The table below gives the density of states near the Fermi level and defect formation energy of 13 point defects in crystals that contain silicon. I calculated all values with PBEsol in the unnamed plane-wave code.

| crystal | crystal structure | defect | DOS within 0.4 eV of the Fermi level (states/eV per atom) | defect formation energy (eV) |
|---|---|---|---|---|
| Si5C3 | P3m1 | Li interstitial, cell of 33 atoms | 0.17 | 0.120 |
| SiSn9 | R3m | Sn vacancy (site 5 of 9), cell of 29 atoms | 0.31 | 1.577 |
| Ti10Si3Ge3 | P-62m | Ge vacancy, cell of 31 atoms | 0.84 | 4.118 |
| SiGe7Sn2 | Cm | Sn vacancy (next to 3 Ge and 1 Si), cell of 29 atoms | 0.24 | 2.428 |
| Nb10Si6C | P-31m | Si-on-Nb antisite (site 1 of 3), cell of 34 atoms | 0.46 | 1.356 |
| Si2GeC | P3m1 | Ge-on-C antisite (site 2 of 2), cell of 32 atoms | 0.16 | 0.126 |
| Zr2Nb3SiCN3 | Cm | Nb vacancy (5-fold site), cell of 29 atoms | 0.37 | 1.707 |
| Si2Ge3Sn | P3m1 | Sn-on-Ge antisite (next to 1 Si and 3 Sn), cell of 24 atoms | 0.12 | 0.616 |
| Ba2SrSi6 | P-1 | Sr vacancy, cell of 35 atoms | 0.36 | 2.780 |
| Si7Ge | R3 | Si-on-Ge antisite, cell of 32 atoms | 0.13 | -0.182 |
| TaSi2C3 | P3m1 | Ta-on-Si antisite (site 4 of 4), cell of 48 atoms | 0.19 | 0.736 |
| NbW2Si6 | C222 | Si vacancy (next to 3 Nb, 5 Si and 2 W), cell of 35 atoms | 0.34 | 2.011 |
| NiPdSi2 | Pmn2_1 | Si-on-Pd antisite, cell of 32 atoms | 0.34 | 2.645 |

- Of the crystals in the table, the Ge vacancy in Ti10Si3Ge3 has the highest density of states near the Fermi level (0.84 states/eV per atom) and the Sn-on-Ge antisite in Si2Ge3Sn the lowest (0.12 states/eV per atom).
- As a tendency, the density of states near the Fermi level and the defect formation energy rise together: the crystals whose density of states near the Fermi level is higher are mostly those whose defect formation energy is higher.
- The Si-on-Nb antisite in Nb10Si6C does not fit this tendency: its density of states near the Fermi level is higher than that of the Sn vacancy in SiGe7Sn2 (0.46 states/eV per atom against 0.24 states/eV per atom), yet its defect formation energy is lower (1.356 eV against 2.428 eV).

Each defect is neutral, and its energy is stated for atoms exchanged with the pure elements.